Below are distance to the site's neighbours, change in volume per atom and density of states near the Fermi level of 9 point defects in crystals that contain indium. All values were calculated with r2SCAN+SOC using the unnamed plane-wave code.

| crystal | crystal structure | defect | mean distance to neighbours (Å) | change in volume (%) | DOS within 0.4 eV of the Fermi level (states/eV per atom) |
|---|---|---|---|---|---|
| In2Ni3Se2 | R-3m | N-doped, cell of 28 atoms | 1.8474 | −2.687 | 0.45 |
| InRh | CsCl type | Ga-doped, cell of 32 atoms | 2.6906 | −1.034 | 0.48 |
| ScInPdPt | F-43m | Ge-doped, cell of 32 atoms | 2.7380 | −0.953 | 0.45 |
| In2Pt | antifluorite | Hg-doped, cell of 24 atoms | 2.8150 | −0.022 | 0.40 |
| Ti2InN | P6_3/mmc | Cd-doped, cell of 32 atoms | 3.0273 | 0.040 | 0.51 |
| InPt7 | Fm-3m | Hg-doped, cell of 32 atoms | 2.8264 | 0.050 | 0.94 |
| In3Pd2 | P-3m1 | 5.56% Pb | 2.8112 | 0.967 | 0.28 |
| Ti3In | P6_3/mmc | Hf-doped, cell of 24 atoms | 2.9786 | 1.171 | 1.11 |
| Sc9ZrIn2 | P4/mmm | Y-doped, cell of 24 atoms | 3.2608 | 1.288 | 1.30 |

The change in volume per atom is largest for Y-doped Sc9ZrIn2 at 1.288 % and smallest for N-doped In2Ni3Se2 at −2.687 %. A larger distance to the site's neighbours tends to go with a larger change in volume per atom in this set. Cd-doped Ti2InN and In3Pd2 with 5.56% Pb go against this: Cd-doped Ti2InN has the larger distance to the site's neighbours (3.0273 Å against 2.8112 Å), yet its change in volume per atom is smaller, 0.040 % against 0.967 %.